Table of band gaps for crystals of space group Cm that contain selenium

We computed the band gaps of 7 crystals of space group Cm that contain selenium at the r2SCAN+rVV10 level in the unnamed plane-wave code, and the table gathers the values. All structures were taken from an earlier relaxation with PBE+D3(BJ). The mean atomic mass listed alongside is simply derived from each formula.

```
crystal     band gap (eV)  mean atomic mass (u)
Ga6TeSe3S2          1.247                    71
W2Mo2Se7S           0.866                    95
In4TeSe2S           0.623                    97
TiPtSnSe6           0.314                    93
NbFeSe4             0.000                    77
TiWSnSe6            0.000                    92
Hf2Te2SeS           0.000                   121
```

We find no clear relation between the band gap and the mean atomic mass in this table. The mean band gap is 0.684 eV among the 4 entries that contain sulfur and 0.105 eV among those that do not.